Calculations with PBEsol in SIESTA 5.4.2 gave the maximum atomic spin moment and formation energy of 7 crystals that contain lithium, which the table reports. The mean atomic mass requires no calculation. It is fixed by the formula.

\begin{tabular}{lrrrr}
\hline
crystal & structure & max. spin moment of an atom (μB) & mean atomic mass (u) & formation energy (eV/atom) \\
\hline
LiNiO2 & P-4m2 & 0.400 & 24 & -1.107 \\
LiVGaS4 & Imma & 1.008 & 37 & -0.988 \\
Li2MoF6 & P4\_2/mnm & 1.627 & 25 & -2.799 \\
LiFe6Ge3Sn & R3m & 1.986 & 62 & -0.076 \\
Li2VMn3O8 & R-3m & 2.476 & 26 & -2.083 \\
Na2LiMnF6 & Fm-3m & 3.552 & 22 & -2.773 \\
Li3Fe3PtO8 & R-3m & 3.843 & 34 & -1.442 \\
\hline
\end{tabular}

Ordering the crystals by mean atomic mass shows that the formation energy is generally higher where the mean atomic mass is higher. The tendency does not hold for Li2VMn3O8 compared with LiNiO2. Although the mean atomic mass of Li2VMn3O8 is higher, at 26 u against 24 u, its formation energy of -2.083 eV/atom is lower than the -1.107 eV/atom of LiNiO2. Of all entries, LiFe6Ge3Sn has the highest formation energy (-0.076 eV/atom) and Li2MoF6 the lowest formation energy (-2.799 eV/atom).